The table holds distance to the site's neighbours and change in volume per atom for 8 point defects in crystals that contain arsenic. The values come from PBE+D3(BJ) calculations run in SIESTA.

| crystal | crystal structure | defect | mean distance to neighbours (Å) | change in volume (%) |
|---|---|---|---|---|
| K2AgAs | Cmcm | 25% Sn | 2.7184 | 4.40 |
| In2AsP | Cm | 16.7% Sn | 2.6635 | 2.73 |
| In5Sb2As3 | R3m | 6.67% Pb | 2.8304 | 1.40 |
| GaInAs2 | R3m | 14.3% Sn, +0.8% biaxial strain in the (0001) plane | 2.6627 | 0.51 |
| Ga3As2P | Cm | Ge-doped, cell of 24 atoms | 2.4494 | 0.16 |
| Ga3BiAs2 | Cm | 25% Ge | 2.4573 | −0.06 |
| AlIn2Sb2As | P3m1 | 25% Cd | 2.6930 | −1.12 |
| BiAsTe2Se | R3m | 25% P | 2.8481 | −2.25 |

No clear link between change in volume per atom and distance to the site's neighbours appears here. The mean distance to the site's neighbours is 2.5231 Å among the 3 crystals that contain gallium and 2.7507 Å among the rest.